Record of surface energy and density of states near the Fermi level for films that contain zirconium

Below: surface energy and density of states near the Fermi level for 9 films that contain zirconium, as calculated with LDA in SIESTA.

```
crystal,crystal structure,film,surface energy (J/m²),DOS within 0.2 eV of the Fermi level (states/eV per atom)
ZrHfAs4(100),Pmn2_1,3.6 Å,1.227,0.25
ZrPtSi2(100),Pmn2_1,8.1 Å,1.572,0.36
LiZrSiP(100),P4/nmm,7.1 Å,2.186,0.41
ZrTiSi2(110),Pmn2_1,9.7 Å,2.283,0.56
ZrNiSi2(010),Pmn2_1,17.2 Å,2.545,0.41
ZrMo2N3(10-10),P6_322,8.7 Å,2.726,0.46
ZrAg(001),P4/nmm,19.6 Å,2.777,0.87
Zr3CN2(001),Immm,9.9 Å,2.958,0.41
ZrIr3(111),Cu3Au type,4.6 Å,2.990,0.71
```

Crystals with a higher surface energy mostly had a higher density of states near the Fermi level as well. Zr3CN2(001) and ZrTiSi2(110) were one exception. Although Zr3CN2(001) had the higher surface energy (2.958 J/m², against 2.283 J/m² for ZrTiSi2(110)), its density of states near the Fermi level of 0.41 states/eV per atom was lower than the 0.56 states/eV per atom of ZrTiSi2(110). The density of states near the Fermi level was highest for ZrAg(001) (0.87 states/eV per atom) and lowest for ZrHfAs4(100) (0.25 states/eV per atom). The density of states near the Fermi level of Zr3CN2(001) (0.41 states/eV per atom) differed clearly from that of ZrIr3(111) (0.71 states/eV per atom), even though their surface energy was nearly equal (2.958 J/m² and 2.990 J/m²).